# Comparing surface energy and mean nearest-neighbour distance in films that contain sulfur

The table below collects the surface energy and mean nearest-neighbour distance for 11 films that contain sulfur, computed with Stillinger-Weber in LAMMPS.

```
crystal	crystal structure	film	surface energy (J/m²)	mean nearest-neighbour distance (Å)
HgS(110)	zinc blende	8.4 Å	0.662	2.54
ZnHgTeS(11-20)	R3m	8.6 Å	0.683	2.47
Zn2TeS(11-20)	R3m	8.1 Å	0.796	2.43
Cd5Se2S3(010)	Cm	8.5 Å	0.855	2.54
ZnCdSeS(11-20)	R3m	8.0 Å	0.860	2.44
Zn3Cd3TeSe3S2(10-10)	P31m	18.9 Å	0.860	2.47
ZnCdHgS3(11-20)	P3m1	8.2 Å	0.877	2.43
CdS(110)	zinc blende	16.7 Å	0.919	2.53
ZnCd2S3(100)	C2	18.0 Å	1.003	2.42
CdZnS2(110)	I-42d	7.9 Å	1.032	2.40
ZnS(10-10)	P6_3mc	13.3 Å	1.034	2.34
```

Broadly, crystals with a higher surface energy have a smaller mean nearest-neighbour distance, though not every pair follows this. One exception is CdS(110) against Zn2TeS(11-20): CdS(110) has the higher surface energy (0.919 J/m² against 0.796 J/m²), yet its mean nearest-neighbour distance is larger, 2.53 Å against 2.43 Å.